**Calculated elastic constant C33, elastic constant C11 and maximum zone-centre phonon frequency without LO shift of crystals that contain oxygen**

Calculations with MACE-MPA-0, performed in MACE 0.3.16, provide the elastic constant C33, elastic constant C11 and maximum zone-centre phonon frequency without LO shift of the 15 crystals that contain oxygen shown below. The mean atomic mass is not a calculated result but follows directly from the chemical formula.

| crystal | structure | C33 (GPa) | C11 (GPa) | max. phonon at Γ, no LO shift (cm⁻¹) | mean atomic mass (u) |
|---|---|---|---|---|---|
| ZrHfNO | R3m | 342 | 310.72 | 502.3 | 74.9 |
| CeLuO3 | P3m1 | 142 | 199.37 | 455.1 | 72.6 |
| LiBiO2 | R-3m | 92 | 142.66 | 385.7 | 62.0 |
| Ba3Zr2TaO9 | P4/mmm | 287 | 289.93 | 630.6 | 61.3 |
| La2LuScO6 | P3m1 | 130 | 153.96 | 634.2 | 59.4 |
| Sr2ZrPbO6 | P4/m | 268 | 188.47 | 658.7 | 57.0 |
| NaRu2BiO6 | P4/mmm | 260 | 218.67 | 714.1 | 53.0 |
| Sc2SnPbO6 | R-3 | 202 | 233.89 | 636.6 | 51.2 |
| YScIn2O6 | P-3m1 | 206 | 229.22 | 599.2 | 45.9 |
| NaCu3SO | R3m | 62 | 48.87 | 560.2 | 43.6 |
| Sr2ZrTiO6 | P4/mmm | 304 | 286.84 | 782.4 | 41.0 |
| MgCu5O6 | P3m1 | 157 | 163.69 | 540.3 | 36.5 |
| Sc2ZnGeO6 | P-6m2 | 136 | 209.80 | 794.2 | 32.4 |
| AlGaCO | R3m | 100 | 263.76 | 658.6 | 31.2 |
| CaLi2SiO4 | P3_121 | 197 | 136.49 | 942.6 | 18.3 |

A higher maximum zone-centre phonon frequency without LO shift tends to go with a lower mean atomic mass, although the relation is not strict. The tendency does not hold for Sr2ZrPbO6 and MgCu5O6: Sr2ZrPbO6 has the higher maximum zone-centre phonon frequency without LO shift of the two, 658.7 cm⁻¹ against 540.3 cm⁻¹, but its mean atomic mass, 57.0 u, is higher than that of MgCu5O6, 36.5 u.

Similarly, La2LuScO6 has a higher maximum zone-centre phonon frequency without LO shift than NaCu3SO (634.2 cm⁻¹ and 560.2 cm⁻¹, respectively), whereas its mean atomic mass is higher, at 59.4 u against 43.6 u for NaCu3SO. Of the crystals listed, CaLi2SiO4 has the highest maximum zone-centre phonon frequency without LO shift, at 942.6 cm⁻¹, and LiBiO2 has the lowest, at 385.7 cm⁻¹. Although the maximum zone-centre phonon frequency without LO shift of Sr2ZrPbO6 (658.7 cm⁻¹) is close to that of AlGaCO (658.6 cm⁻¹), the two crystals differ markedly in mean atomic mass, with 57.0 u and 31.2 u.